Ionisation energy, electron affinity and minimum direct gap of films with (11-20) faces

For 14 films with (11-20) faces, we calculated the ionisation energy, electron affinity and minimum direct gap. The calculations used PBEsol and were carried out in SIESTA. The crystal structures were relaxed beforehand with r2SCAN.

```
crystal           crystal structure             film  ionisation energy (eV)  electron affinity (eV)  minimum direct gap (eV)
Cd4Te2SeS(11-20)                R3m            8.8 Å                     5.6                    4.06                    1.499
Al4Sb3As(11-20)                 R3m            8.5 Å                     4.9                    4.02                    1.188
Cd5SeS4(11-20)                  R3m            6.2 Å                     5.9                    3.98                    1.883
KAsF6(11-20)                    R-3           11.1 Å                     9.3                    3.96                    5.294
Ga3AlAs4(11-20)                P3m1           10.0 Å                     5.2                    3.80                    1.488
Sn3TeSeS(11-20)                P3m1            8.5 Å                     4.5                    3.67                    1.149
Zn4HgTe5(11-20)                 R3m            6.5 Å                     5.2                    3.52                    1.725
MgZnO2(11-20)                   R3m            9.7 Å                     5.4                    3.38                    2.103
Ge3Sn(11-20)                    R3m  6.3 Å, H-capped                     4.5                    3.34                    1.484
SrAlSnH(11-20)                 P3m1            8.9 Å                     3.7                    3.28                    0.598
MgZn4SeS4(11-20)                R3m            5.8 Å                     5.8                    3.07                    2.785
AlBSbN(11-20)                  P3m1            3.4 Å                     4.8                    3.07                    1.705
Al2CO(11-20)                  P-6m2            6.9 Å                     5.2                    2.84                    2.594
CaCuP(11-20)               P6_3/mmc            8.0 Å                     3.5                    2.65                    0.929
```

The minimum direct gap is largest for KAsF6(11-20) (5.294 eV) and smallest for SrAlSnH(11-20) (0.598 eV). As a rule, the minimum direct gap is larger where the ionisation energy is higher. Cd4Te2SeS(11-20) and Al2CO(11-20) break the pattern. The ionisation energy of Cd4Te2SeS(11-20), 5.6 eV, is higher than the 5.2 eV of Al2CO(11-20). Even so, its minimum direct gap is smaller: 1.499 eV against 2.594 eV. The 3 crystals that contain tin have a mean minimum direct gap of 1.077 eV. The others average 2.108 eV.